Calculated maximum shift of a host atom, outward shift of the neighbours and defect formation energy are given for 14 selenium vacancies. The calculations used PBE and were run in VASP.

| crystal | crystal structure | defect | max. shift of a host atom (Å) | mean outward shift of neighbours (Å) | defect formation energy (eV) |
|---|---|---|---|---|---|
| Cs5AgSe3 | P-62m | Se vacancy, cell of 26 atoms | 2.39 | −2.373 | 2.5 |
| Sc2MnSe4 | spinel | Se vacancy, cell of 27 atoms | 2.01 | 0.781 | 3.4 |
| MgZnSeS | P3m1 | Se vacancy (site 4 of 4), cell of 47 atoms | 0.96 | −0.128 | 3.4 |
| LaCuSeO | P4/nmm | Se vacancy, cell of 31 atoms | 0.93 | −0.338 | 2.5 |
| ZnCd4TeSe4 | R3m | Se vacancy (site 4 of 4), cell of 29 atoms | 0.75 | −0.166 | 2.8 |
| Zn4TeSe3 | P-43m | Se vacancy, cell of 31 atoms | 0.74 | 0.015 | 3.1 |
| Zn5Se4S | R3m | Se vacancy (site 1 of 4), cell of 29 atoms | 0.72 | −0.167 | 3.4 |
| Bi2Sb2Te3Se3 | – | Se vacancy (next to 3 Bi and 3 Sb), sheet, cell of 19 atoms | 0.60 | −0.021 | 1.8 |
| Zn3Cd3Se2S4 | P3m1 | Se vacancy (next to 3 Cd and 1 Zn), cell of 35 atoms | 0.58 | −0.345 | 1.8 |
| Se | P3_121 | Se vacancy, cell of 26 atoms | 0.43 | −0.304 | 1.1 |
| Sb2TeSe2 | – | Se vacancy (6-fold site), sheet, cell of 34 atoms | 0.30 | −0.087 | 1.7 |
| Bi7AsSe4 | P3m1 | Se vacancy (site 1 of 4), cell of 35 atoms | 0.25 | 0.094 | 0.5 |
| BiSbSe3 | – | Se vacancy (next to 2 Bi and 1 Sb), sheet, cell of 19 atoms | 0.16 | −0.070 | 1.4 |
| Mo3Se2S4 | – | Se vacancy, sheet, cell of 35 atoms | 0.10 | −0.004 | 2.4 |

Averaged over the 3 crystals that contain bismuth, the defect formation energy is 1.2 eV, against 2.6 eV for the remaining crystals. Crystals with a larger maximum shift of a host atom tend to have a higher defect formation energy as well, though not in every case. A counterexample is the Se vacancy in Cs5AgSe3 against the Se vacancy in Zn5Se4S: its maximum shift of a host atom is larger (2.39 Å against 0.72 Å), but its defect formation energy of 2.5 eV is lower than the 3.4 eV of the Se vacancy in Zn5Se4S.

The defects carry no charge, and the atoms added or removed are exchanged with the pure elements.